For 12 point defects in crystals that contain vanadium, the density of states near the Fermi level and maximum atomic spin moment were obtained from r2SCAN calculations carried out with the unnamed plane-wave code, and the results are collected in the following table. Before the calculations, the structures were relaxed with PBE+D3(BJ).

\begin{tabular}{lrrrr}
\hline
crystal & crystal structure & defect & DOS within 0.4 eV of the Fermi level (states/eV per atom) & max. spin moment of an atom (μB) \\
\hline
VWSeS3 & P3m1 & Te-doped, cell of 24 atoms & 0.147 & 0.9 \\
VMoTe2S2 & P3m1 & V vacancy, cell of 23 atoms & 0.266 & 0.6 \\
VWS4 & P-6m2 & Nb-doped, cell of 24 atoms & 0.272 & 0.9 \\
VWO4 & P-6m2 & As-doped, cell of 24 atoms & 0.283 & 0.6 \\
ZrVS4 & P-6m2 & P-doped, +1\% biaxial strain in the (0001) plane, cell of 24 atoms & 0.298 & 1.1 \\
ScVSe2S2 & P3m1 & Br-doped, cell of 24 atoms & 0.361 & 1.1 \\
VBiP2Br2 & Pm & Br vacancy (2-fold site), cell of 23 atoms & 0.366 & 1.2 \\
V2W2Te3S5 & Cm & S vacancy (site 2 of 5), cell of 23 atoms & 0.388 & 0.8 \\
V2TeSeS2 & P3m1 & 8.33\% In & 0.393 & 1.6 \\
VGaTe4 & P2/m & Te vacancy (next to 2 Ga and 1 V), cell of 23 atoms & 0.405 & 1.7 \\
VSnS4 & P2/m & Sb-doped, cell of 24 atoms & 0.412 & 1.2 \\
VSe2 & CdI2 type & Sb-doped, +1.5\% biaxial strain in the (0001) plane, cell of 24 atoms & 0.519 & 1.3 \\
\hline
\end{tabular}

A higher density of states near the Fermi level is usually accompanied by a larger maximum atomic spin moment in this table. Not every crystal fits. As-doped VWO4 has a higher density of states near the Fermi level than Te-doped VWSeS3 (0.283 states/eV per atom against 0.147 states/eV per atom), but a smaller maximum atomic spin moment (0.6 μB against 0.9 μB). A similar density of states near the Fermi level does not imply a similar maximum atomic spin moment: the S vacancy in V2W2Te3S5 and V2TeSeS2 with 8.33% In have densities of states near the Fermi level of 0.388 states/eV per atom and 0.393 states/eV per atom but maximum atomic spin moments of 0.8 μB and 1.6 μB. Averaged over the 4 crystals that contain tungsten, the maximum atomic spin moment is 0.8 μB. For the remaining crystals the average is 1.2 μB.